### Computed gap between filled and empty levels, distance to the site's neighbours and change in volume per atom for a set of point defects in crystals that contain oxygen

Calculations with r2SCAN in the unnamed plane-wave code give the gap between filled and empty levels, distance to the site's neighbours and change in volume per atom of the 9 point defects in crystals that contain oxygen listed below.

```
crystal    crystal structure                                           defect  gap between filled and empty levels (eV)  mean distance to neighbours (Å)  change in volume (%)
Mg2ZnCdO4               P3m1                        N-doped, cell of 32 atoms                                      0.00                           2.0125                 −0.30
CdSbO3                    R3                       In-doped, cell of 40 atoms                                      0.00                           2.1827                  0.14
BaTiO3                  Amm2                       Gd-doped, cell of 40 atoms                                      0.00                           2.2359                  4.79
MgZn2O3                 P3m1                       Ga-doped, cell of 48 atoms                                      0.00                           1.8823                  0.60
Al2O3                   Pbcn                       Cd-doped, cell of 40 atoms                                      0.11                           2.1712                  3.11
SiO2                    C2/c                       Yb-doped, cell of 24 atoms                                      0.24                           2.0651                 12.32
GdBi2ClO4             P4/mmm  12.5% Sn, −3% biaxial strain in the (001) plane                                      0.94                           2.0848                 −0.57
TiO2                P4_2/mnm                       Pt-doped, cell of 24 atoms                                      1.33                           2.0016                  0.79
SrSnO3                  Pnma                       Zr-doped, cell of 40 atoms                                      3.12                           2.0820                  0.64
```

Nearly the same distance to the site's neighbours does not mean the same gap between filled and empty levels, as GdBi2ClO4 with 12.5% Sn (2.0848 Å, 0.94 eV) and Zr-doped SrSnO3 (2.0820 Å, 3.12 eV) show. In this table, the distance to the site's neighbours and the gap between filled and empty levels show no clear relation.